## Calculated minimum direct gaps of crystals that contain tantalum

Listed below are the minimum direct gaps of 7 crystals that contain tantalum, as calculated in VASP 6.6.1 with LDA. Structural relaxation had been carried out beforehand with HSE06, and the resulting structures were used without further change. Unlike the other columns, the mean atomic mass is not calculated but is determined by the formula alone.

| crystal | structure | minimum direct gap (eV) | mean atomic mass (u) |
|---|---|---|---|
| ScTaPb2O6 | I4/m | 2.34 | 73.6 |
| ScTaPb2O6 | Fm-3m | 2.48 | 73.6 |
| ScTaPb2O6 | P2_1/c | 2.49 | 73.6 |
| LaTaO4 | Pbca | 2.55 | 64.0 |
| Ta2O5 | C2/c | 3.25 | 63.1 |
| SrTa2O6 | P-31m | 4.34 | 60.6 |
| TaGaO4 | P2/c | 3.62 | 52.4 |

As a general tendency, rather than a rule, the crystals with a higher mean atomic mass are those with a smaller minimum direct gap. Compared with TaGaO4, SrTa2O6 has the higher mean atomic mass (60.6 u against 52.4 u) and nevertheless the larger minimum direct gap (4.34 eV against 3.62 eV), contrary to the tendency. The largest minimum direct gap in the table belongs to SrTa2O6, at 4.34 eV, while the smallest is that of ScTaPb2O6 (I4/m), at 2.34 eV.